# Results for crystals of space group I4/mmm: density, effective electron mass and electronic permittivity

Using VASP 6.6.1 with PBE, I calculated the density, effective electron mass and electronic permittivity of 7 crystals of space group I4/mmm, and these are the values.

| crystal | density (g/cm³) | electron mass (mₑ) | electronic relative permittivity |
|---|---|---|---|
| Ba4ZrHfSn2O12 | 7.0 | 0.299 | 4.726 |
| BaO2 | 5.5 | 0.588 | 3.527 |
| Ta2O5 | 5.4 | 0.405 | 4.164 |
| Na2PtH4 | 4.4 | 0.550 | 3.457 |
| CsRb3Br2F2 | 3.3 | 0.440 | 2.263 |
| Cs2Ca2BrCl5 | 3.0 | 0.389 | 2.750 |
| CsRb3H2Br2 | 2.9 | 0.552 | 2.613 |

As a tendency, I see a higher density in the crystals whose electronic permittivity is higher. One exception is Ta2O5: its electronic permittivity is higher than that of BaO2 (4.164 against 3.527), yet its density is lower (5.4 g/cm³ against 5.5 g/cm³). Averaged over the 3 crystals that contain bromine, the electronic permittivity is 2.542, against 3.968 for the rest.

Some of these crystals exist only on paper, and calculations like these do not tell whether all of them can be made.